Poisson's ratio and band gap computed for crystals that contain tin

Listed below are the Poisson's ratio and band gap of 7 crystals that contain tin, as calculated using PBE and the GPAW code.

| crystal | Poisson's ratio | band gap (eV) |
|---|---|---|
| LaPt2Sn (P4/mmm) | 0.3997 | 0.000 |
| LaSnPb2 (P4/mmm) | 0.3094 | 0.000 |
| KInSn (half-Heusler) | 0.2697 | 0.000 |
| LiPd2Sn (Heusler) | 0.3986 | 0.000 |
| Si3Sn (P-4m2) | 0.2261 | 0.249 |
| CaSnTe2 (P4/mmm) | 0.2592 | 0.347 |
| ZnSnP2 (I-42d) | 0.2512 | 0.699 |

Of all entries, LaPt2Sn shows the highest Poisson's ratio, 0.3997, and Si3Sn the lowest, 0.2261. As a rule, though not without exceptions, crystals whose band gap is larger have a lower Poisson's ratio. An exception is CaSnTe2: its band gap (0.347 eV) is larger than that of Si3Sn (0.249 eV), yet its Poisson's ratio (0.2592) is higher than that of Si3Sn (0.2261). Compared with measured band gaps, those obtained with PBE are generally too small.